Calculated shear modulus, band gap, transverse speed of sound and longitudinal speed of sound for crystals of space group I-4m2 that contain phosphorus

Here we have 11 crystals of space group I-4m2 that contain phosphorus, and the table gives their shear modulus, band gap, transverse speed of sound and longitudinal speed of sound as we calculate them with PBE in GPAW.

| crystal | shear modulus (GPa) | band gap (eV) | transverse speed of sound (km/s) | longitudinal speed of sound (km/s) |
|---|---|---|---|---|
| In3Sb2P | 22.3 | 0.0 | 2.06 | 3.736 |
| Ga3SbP2 | 40.1 | 0.4 | 2.97 | 5.105 |
| K5SrCaP3 | 12.6 | 0.5 | 2.46 | 4.247 |
| Al2TlP3 | 38.2 | 1.1 | 3.01 | 5.362 |
| AlIn2P3 | 36.0 | 1.2 | 3.01 | 5.394 |
| Al3AsP2 | 44.3 | 1.5 | 4.00 | 7.019 |
| Al2GaAsP2 | 44.9 | 1.6 | 3.69 | 6.425 |
| Y2AsPO8 | 55.5 | 4.1 | 3.55 | 6.743 |
| YScP2O8 | 65.8 | 4.2 | 4.12 | 7.627 |
| LuScP2O8 | 70.5 | 4.3 | 3.76 | 6.903 |
| LuYP2O8 | 63.3 | 5.8 | 3.49 | 6.522 |

Of all these crystals, In3Sb2P shows the smallest band gap at 0.0 eV, while LuYP2O8 reaches 5.8 eV, the largest band gap here. When the shear modulus goes up, the band gap mostly goes up with it. Not every pair follows it. Ga3SbP2 has a shear modulus of 40.1 GPa and AlIn2P3 one of 36.0 GPa, but the band gap of Ga3SbP2 is 0.4 eV, which is smaller than the 1.2 eV of AlIn2P3. Averaging the band gap over the 4 crystals that contain oxygen gives 4.6 eV. Over the remaining crystals it gives 0.9 eV.